### Density of states near the Fermi level, surface energy and maximum atomic spin moment: results for films with (10-10) faces

For 7 films with (10-10) faces, density of states near the Fermi level, surface energy and maximum atomic spin moment were calculated with PBE using Quantum ESPRESSO. The results are listed below.

\begin{tabular}{lrrrrr}
\hline
crystal & crystal structure & film & DOS within 0.2 eV of the Fermi level (states/eV per atom) & surface energy (J/m²) & max. spin moment of an atom (μB) \\
\hline
MnZnTe2(10-10) & P-3m1 & 10.7 Å & 0.4 & 0.27 & 4.25 \\
MnBi(10-10) & NiAs type & 3.7 Å & 0.5 & 0.58 & 3.68 \\
Co2Pd(10-10) & P6\_3/mmc & 7.2 Å & 1.4 & 1.86 & 2.09 \\
FeGe(10-10) & P6/mmm & 15.7 Å & 0.8 & 1.30 & 1.94 \\
Co(10-10) & hcp & 8.6 Å & 1.0 & 2.28 & 1.84 \\
CoCu(10-10) & NiAs type & 4.3 Å & 0.9 & 1.72 & 1.76 \\
ZnCo(10-10) & P6/mmm & 15.5 Å & 0.8 & 1.29 & 1.52 \\
\hline
\end{tabular}

The table shows a tendency for density of states near the Fermi level to be higher where surface energy is higher. Co(10-10) and Co2Pd(10-10) do not fit this pattern. Surface energy is higher for Co(10-10) (2.28 J/m² against 1.86 J/m²), while its density of states near the Fermi level is lower (1.0 states/eV per atom against 1.4 states/eV per atom).